### Table of lattice parameter a, shear modulus and Debye temperature for crystals of space group P-43m

Scope: 11 crystals of space group P-43m. Quantities: lattice parameter a, shear modulus and Debye temperature. Method: HSE06, run in the unnamed code.

```
crystal      a (Å)  shear modulus (GPa)  elastic Debye temperature (K)
BeCu3Te4      5.80                11.84                         162.73
BeCu3S4       5.11                33.08                         371.97
Zn3GaN4       4.55                35.98                         372.48
Sc3AlN4       4.74                56.12                         573.80
Ti4NiPt3Ge4   5.85                76.66                         373.26
Ti4Ni3PtGe4   5.69                86.51                         447.71
In3BN4        4.63                88.79                         515.15
ScAl3N4       4.49                88.92                         764.93
Zr3TiNi4Ge4   5.79                91.08                         463.50
ZrTi3Ni4Ge4   5.67                93.07                         489.62
MgBe7C4       4.48               153.12                        1311.05
```

As a rule, the shear modulus is higher for the crystals whose Debye temperature is higher. One exception is Sc3AlN4 against Zr3TiNi4Ge4: Sc3AlN4 has the higher Debye temperature (573.80 K against 463.50 K), yet its shear modulus is lower (56.12 GPa against 91.08 GPa). The Debye temperature ranges from 162.73 K for BeCu3Te4 to 1311.05 K for MgBe7C4.